## Table of band gap and lattice parameter a for crystals with the zinc-blende structure

The band gap and lattice parameter a given here for 7 crystals with the zinc-blende structure are results of PBEsol calculations carried out with VASP 6.6.1. The mean atomic mass is not a calculated result but follows from the formula.

| crystal | mean atomic mass (u) | band gap (eV) | a (Å) |
|---|---|---|---|
| CoO | 37.47 | 0.0 | 4.297 |
| BeS | 20.54 | 2.9 | 4.841 |
| AgO | 61.93 | 0.0 | 4.946 |
| WSe | 131.41 | 0.0 | 5.595 |
| NiSb | 90.23 | 0.0 | 5.628 |
| SbP | 76.37 | 0.0 | 6.209 |
| AgI | 117.39 | 1.2 | 6.447 |

A tendency is seen for the lattice parameter a to be larger in crystals whose mean atomic mass is higher. WSe does not follow this tendency. Compared with SbP, it has the higher mean atomic mass (131.41 u against 76.37 u), but the smaller lattice parameter a (5.595 Å against 6.209 Å). The largest lattice parameter a in the table is found for AgI (6.447 Å), the smallest for CoO (4.297 Å).